Below are 13 crystals that contain lithium with their maximum zone-centre phonon frequency without LO shift and volume per atom, all computed with PBEsol using VASP 6.6.1.

| crystal | max. phonon at Γ, no LO shift (cm⁻¹) | volume per atom (Å³) |
|---|---|---|
| BaLiSb (P-6m2) | 354 | 30.824 |
| Li3LaBi2 (P-3m1) | 358 | 23.639 |
| LiPb (CsCl type) | 258 | 21.627 |
| LiSbS2 (R-3m) | 287 | 19.748 |
| KLiH2S2 (P-4m2) | 2529 | 19.404 |
| Li2MgIn (Heusler) | 338 | 18.199 |
| Li2CuCl3 (P-3m1) | 392 | 16.098 |
| Li2CuPb (F-43m) | 359 | 16.036 |
| LiAgPbN2 (P-4m2) | 458 | 14.779 |
| LiBiF6 (R-3) | 540 | 13.639 |
| Li2GaIr (F-43m) | 446 | 12.948 |
| LiBiO3 (R-3) | 540 | 12.446 |
| LiO (P-6m2) | 839 | 8.199 |

Of all entries, KLiH2S2 reaches the highest maximum zone-centre phonon frequency without LO shift, 2529 cm⁻¹, while LiPb has the lowest maximum zone-centre phonon frequency without LO shift, 258 cm⁻¹. A higher maximum zone-centre phonon frequency without LO shift generally goes with a smaller volume per atom here, though not in every case. An exception: KLiH2S2 has a higher maximum zone-centre phonon frequency without LO shift than Li2GaIr (2529 cm⁻¹ against 446 cm⁻¹), yet its volume per atom is larger (19.404 Å³ against 12.948 Å³). For BaLiSb, the maximum zone-centre phonon frequency without LO shift is 354 cm⁻¹ and the volume per atom is 30.824 Å³. For Li2CuPb, they are 359 cm⁻¹ and 16.036 Å³. The maximum zone-centre phonon frequencies without LO shift nearly agree, while the volumes per atom do not.